**Minimum direct gaps across crystals that contain zinc**

The table below lists the minimum direct gaps of 11 crystals that contain zinc, calculated with HSE06@PBE in GPAW. The structures used here come from an earlier relaxation with r2SCAN+D3(BJ). Keep in mind that the mean atomic mass comes straight from the formula, not from the calculations.

```
crystal           minimum direct gap (eV)  mean atomic mass (u)
ZnCdSn2O4 (Imm2)                    1.500                  59.9
ZnSnO2 (P4/nmm)                     2.014                  54.0
ZnSn5O6 (P4mm)                      2.046                  62.9
ZnSnO2 (P2_1/m)                     2.218                  54.0
ZnSn5O6 (Pm)                        2.292                  62.9
MgZnBrN (R3m)                       2.495                  45.9
MgZnI4 (P2/m)                       3.288                  99.5
ZnGa2S4 (I-4)                       3.546                  47.6
ZnGeCl6 (C2)                        3.874                  43.8
ZnCdH4O4 (P2/m)                     3.877                  24.6
ZnH2O2 (P-3m1)                      4.922                  19.9
```

Of all the crystals listed, ZnH2O2 comes out with the largest minimum direct gap (4.922 eV), while ZnCdSn2O4 has the smallest (1.500 eV). In general, where the minimum direct gap is larger, the mean atomic mass is lower, with some exceptions. MgZnI4 and ZnSnO2 (P4/nmm) go against this: MgZnI4 has a minimum direct gap of 3.288 eV and ZnSnO2 (P4/nmm) one of 2.014 eV, but the mean atomic mass is 99.5 u for MgZnI4 and 54.0 u for ZnSnO2 (P4/nmm), so that of MgZnI4 is higher. Splitting the table helps here: 5 crystals contain tin, with a mean minimum direct gap of 2.014 eV, against 3.667 eV for the others.